## Point defects in crystals that contain iridium and their calculated density of states near the Fermi level, change in volume per atom and distance to the site's neighbours

Listed below are the density of states near the Fermi level, change in volume per atom and distance to the site's neighbours of 13 point defects in crystals that contain iridium. The values were calculated with the unnamed code at the r2SCAN level.

```json
[
  {"crystal": "Ir3S8", "crystal structure": "R-3", "defect": "O-doped, cell of 33 atoms", "DOS within 0.4 eV of the Fermi level (states/eV per atom)": 0.22, "change in volume (%)": -1.3, "mean distance to neighbours (Å)": 2.21},
  {"crystal": "TaIrO4", "crystal structure": "Pmn2_1", "defect": "25% Sb", "DOS within 0.4 eV of the Fermi level (states/eV per atom)": 0.26, "change in volume (%)": 2.8, "mean distance to neighbours (Å)": 2.24},
  {"crystal": "LaIrGe3", "crystal structure": "I4mm", "defect": "6.67% Ga", "DOS within 0.4 eV of the Fermi level (states/eV per atom)": 0.29, "change in volume (%)": 0.0, "mean distance to neighbours (Å)": 2.61},
  {"crystal": "HfTiIr2Si4", "crystal structure": "Pm", "defect": "12.5% Zn, +2% biaxial strain in the (001) plane", "DOS within 0.4 eV of the Fermi level (states/eV per atom)": 0.44, "change in volume (%)": 0.4, "mean distance to neighbours (Å)": 2.65},
  {"crystal": "IrSn2", "crystal structure": "fluorite", "defect": "12.5% Ge", "DOS within 0.4 eV of the Fermi level (states/eV per atom)": 0.42, "change in volume (%)": -2.4, "mean distance to neighbours (Å)": 2.65},
  {"crystal": "Al3Cu2PtIr2", "crystal structure": "Cmm2", "defect": "Fe-doped, cell of 32 atoms", "DOS within 0.4 eV of the Fermi level (states/eV per atom)": 0.37, "change in volume (%)": -0.2, "mean distance to neighbours (Å)": 2.66},
  {"crystal": "VIr3", "crystal structure": "Cu3Au type", "defect": "Ru-doped, cell of 32 atoms", "DOS within 0.4 eV of the Fermi level (states/eV per atom)": 0.59, "change in volume (%)": -0.1, "mean distance to neighbours (Å)": 2.68},
  {"crystal": "FeIr4", "crystal structure": "I4/m", "defect": "Al-doped, cell of 30 atoms", "DOS within 0.4 eV of the Fermi level (states/eV per atom)": 0.75, "change in volume (%)": 0.3, "mean distance to neighbours (Å)": 2.71},
  {"crystal": "Ir3W", "crystal structure": "P6_3/mmc", "defect": "Cu-doped, cell of 24 atoms", "DOS within 0.4 eV of the Fermi level (states/eV per atom)": 0.55, "change in volume (%)": -0.5, "mean distance to neighbours (Å)": 2.72},
  {"crystal": "PtIr7", "crystal structure": "C2/m", "defect": "Au-doped, cell of 32 atoms", "DOS within 0.4 eV of the Fermi level (states/eV per atom)": 0.99, "change in volume (%)": 0.4, "mean distance to neighbours (Å)": 2.77},
  {"crystal": "Sc4Ir7Si6", "crystal structure": "Im-3m", "defect": "Mg-doped, cell of 34 atoms", "DOS within 0.4 eV of the Fermi level (states/eV per atom)": 0.39, "change in volume (%)": -0.3, "mean distance to neighbours (Å)": 2.85},
  {"crystal": "PaIr3", "crystal structure": "P4/mmm", "defect": "Ru-doped, +2.4% biaxial strain in the (001) plane, cell of 32 atoms", "DOS within 0.4 eV of the Fermi level (states/eV per atom)": 0.53, "change in volume (%)": 0.0, "mean distance to neighbours (Å)": 2.89},
  {"crystal": "ThGaIr", "crystal structure": "P-62m", "defect": "Cu-doped, cell of 27 atoms", "DOS within 0.4 eV of the Fermi level (states/eV per atom)": 0.57, "change in volume (%)": 0.0, "mean distance to neighbours (Å)": 2.95}
]
```

The densities of states near the Fermi level range from 0.22 states/eV per atom for O-doped Ir3S8 to 0.99 states/eV per atom for Au-doped PtIr7. In most cases, the distance to the site's neighbours is larger where the density of states near the Fermi level is higher. This tendency is not followed by Ru-doped VIr3 and Mg-doped Sc4Ir7Si6. Although the density of states near the Fermi level of Ru-doped VIr3 is higher (0.59 states/eV per atom against 0.39 states/eV per atom), its distance to the site's neighbours of 2.68 Å is smaller than the 2.85 Å of Mg-doped Sc4Ir7Si6.